The table lists the density of states near the Fermi level and substitution energy of 19 point defects in crystals that contain molybdenum, calculated with PBEsol in VASP.

```
crystal     crystal structure                                                                defect  DOS within 0.4 eV of the Fermi level (states/eV per atom)  substitution energy (eV)
TaNbCo8Mo2               P3m1                                            Cr-doped, cell of 36 atoms                                                       1.48                     0.587
TiMo                CsCl type                                            Mn-doped, cell of 32 atoms                                                       1.41                    -0.172
TaMo                CsCl type                                            Zr-doped, cell of 32 atoms                                                       0.72                     0.578
Mo                        bcc                                             W-doped, cell of 32 atoms                                                       0.63                    -0.011
ZrMo2                I4_1/amd   Hf-doped, −0.8% biaxial strain in the (001) plane, cell of 24 atoms                                                       0.62                    -0.103
Ti3MoSi4                 Pmmm   Nb-doped, −1.5% biaxial strain in the (010) plane, cell of 32 atoms                                                       0.60                    -0.392
HfMo2             cubic Laves                                            Zr-doped, cell of 24 atoms                                                       0.58                     0.086
NbMo3As4                   Pm      P-doped, −1% biaxial strain in the (001) plane, cell of 32 atoms                                                       0.57                    -0.706
W4Mo                     Fmmm                                            Mn-doped, cell of 35 atoms                                                       0.56                     0.625
WMo2                CdI2 type                                            Ta-doped, cell of 27 atoms                                                       0.55                    -0.489
HfMoN2                  P-6m2                                            Zr-doped, cell of 36 atoms                                                       0.54                    -0.041
W3Mo2N5                    Cm                                            Cr-doped, cell of 30 atoms                                                       0.51                    -1.094
MoB                      Cmcm                                             W-doped, cell of 28 atoms                                                       0.43                     0.232
MoN                  P6_3/mmc  Nb-doped, −0.8% biaxial strain in the (0001) plane, cell of 32 atoms                                                       0.37                    -1.597
TaWMoN3                  P3m1                                             O-doped, cell of 24 atoms                                                       0.33                    -0.397
WMo2C3                  P-6m2                                            Cr-doped, cell of 24 atoms                                                       0.23                     0.667
MoSiGe                   I4mm                                            Sb-doped, cell of 27 atoms                                                       0.20                     1.324
Nb2MoN3                 P-6m2                                             B-doped, cell of 24 atoms                                                       0.19                     0.502
WMoSi4               I4_1/amd                                             V-doped, cell of 24 atoms                                                       0.18                     0.129
```

The substitution energy does not follow the density of states near the Fermi level in any clear way for these crystals. P-doped NbMo3As4 and Mn-doped W4Mo have nearly the same density of states near the Fermi level (0.57 states/eV per atom and 0.56 states/eV per atom) but clearly different values of the substitution energy: -0.706 eV and 0.625 eV. Defect energies here are for neutral defects, with atoms exchanged with the pure elements.